This table gives calculated density of states near the Fermi level, change in volume per atom and distance to the site's neighbours for 13 point defects in crystals that contain boron. The calculations used PBEsol and were run in VASP.

```
crystal  crystal structure                      defect  DOS within 0.4 eV of the Fermi level (states/eV per atom)  change in volume (%)  mean distance to neighbours (Å)
LuB2C2              P4/mbm                     12.5% N                                                       0.17                  -0.7                             1.52
LiB3C3                Amm2  Cl-doped, cell of 28 atoms                                                       0.25                   5.4                             2.01
B3AsN2                P3m1  Se-doped, cell of 24 atoms                                                       0.14                   0.2                             2.04
ScRh3B               Pm-3m  Al-doped, cell of 35 atoms                                                       0.55                   3.4                             2.24
Cr3MoB4               Amm2                     11.1% W                                                       0.62                   2.2                             2.28
Mo5B6                 Cmmm                       20% V                                                       0.41                  -2.3                             2.28
YNi2B2C             I4/mmm  Ti-doped, cell of 30 atoms                                                       0.44                  -2.3                             2.29
Co23B6               Fm-3m  Ni-doped, cell of 29 atoms                                                       1.13                   0.1                             2.31
TaNbB2                Amm2                    7.14% Cl                                                       0.34                   2.3                             2.32
AlMoB                 Cmcm                      10% Ga                                                       0.23                  -0.1                             2.33
HfTiB4              P6/mmm  Nb-doped, cell of 24 atoms                                                       0.16                   1.0                             2.40
Nb3B2               P4/mbm  Ta-doped, cell of 30 atoms                                                       0.32                   0.0                             2.45
Mo5SiB2             I4/mcm  In-doped, cell of 32 atoms                                                       0.62                   2.2                             2.70
```

Among these crystals, In-doped Mo5SiB2 shows the largest distance to the site's neighbours (2.70 Å), while LuB2C2 with 12.5% N shows the smallest (1.52 Å). The distance to the site's neighbours and the density of states near the Fermi level of these crystals show no evident connection. Although the distance to the site's neighbours of Ni-doped Co23B6 (2.31 Å) is close to that of AlMoB with 10% Ga (2.33 Å), the two crystals differ markedly in density of states near the Fermi level, with 1.13 states/eV per atom and 0.23 states/eV per atom.